The following table contains surface energy and density of states near the Fermi level for 10 films that contain titanium. The values were calculated with GPAW at the r2SCAN level.

```json
[
  {"crystal": "TiCrC2(11-20)", "crystal structure": "R-3m", "film": "5.9 Å", "surface energy (J/m²)": 2.9, "DOS within 0.2 eV of the Fermi level (states/eV per atom)": 0.7},
  {"crystal": "Ti2Cu(100)", "crystal structure": "I4/mmm", "film": "7.2 Å", "surface energy (J/m²)": 2.3, "DOS within 0.2 eV of the Fermi level (states/eV per atom)": 1.0},
  {"crystal": "TiMoSi2(100)", "crystal structure": "Pmn2_1", "film": "3.9 Å", "surface energy (J/m²)": 2.0, "DOS within 0.2 eV of the Fermi level (states/eV per atom)": 0.7},
  {"crystal": "TiWSi2(100)", "crystal structure": "Pmn2_1", "film": "6.0 Å", "surface energy (J/m²)": 1.9, "DOS within 0.2 eV of the Fermi level (states/eV per atom)": 0.6},
  {"crystal": "TiAl2(010)", "crystal structure": "Pmmn", "film": "9.4 Å", "surface energy (J/m²)": 1.6, "DOS within 0.2 eV of the Fermi level (states/eV per atom)": 0.8},
  {"crystal": "TiSiGe(010)", "crystal structure": "Fdd2", "film": "4.3 Å", "surface energy (J/m²)": 1.6, "DOS within 0.2 eV of the Fermi level (states/eV per atom)": 0.7},
  {"crystal": "ZrTiCN(110)", "crystal structure": "P4/mmm", "film": "4.5 Å", "surface energy (J/m²)": 1.5, "DOS within 0.2 eV of the Fermi level (states/eV per atom)": 0.4},
  {"crystal": "TiRuO4(001)", "crystal structure": "P2_1/c", "film": "9.7 Å", "surface energy (J/m²)": 1.4, "DOS within 0.2 eV of the Fermi level (states/eV per atom)": 0.3},
  {"crystal": "TiTaSi2Ge2(110)", "crystal structure": "F222", "film": "4.2 Å", "surface energy (J/m²)": 1.3, "DOS within 0.2 eV of the Fermi level (states/eV per atom)": 0.4},
  {"crystal": "TiPtSi2(100)", "crystal structure": "Pmn2_1", "film": "8.0 Å", "surface energy (J/m²)": 1.1, "DOS within 0.2 eV of the Fermi level (states/eV per atom)": 0.4}
]
```

The surface energy is mostly higher where the density of states near the Fermi level is higher. Against this trend, the surface energy of TiAl2(010) (1.6 J/m²) is lower than that of TiCrC2(11-20) (2.9 J/m²), even though the density of states near the Fermi level of TiAl2(010) (0.8 states/eV per atom) is higher than that of TiCrC2(11-20) (0.7 states/eV per atom). Among the crystals listed, Ti2Cu(100) has the highest density of states near the Fermi level, at 1.0 states/eV per atom, and TiRuO4(001) the lowest, at 0.3 states/eV per atom.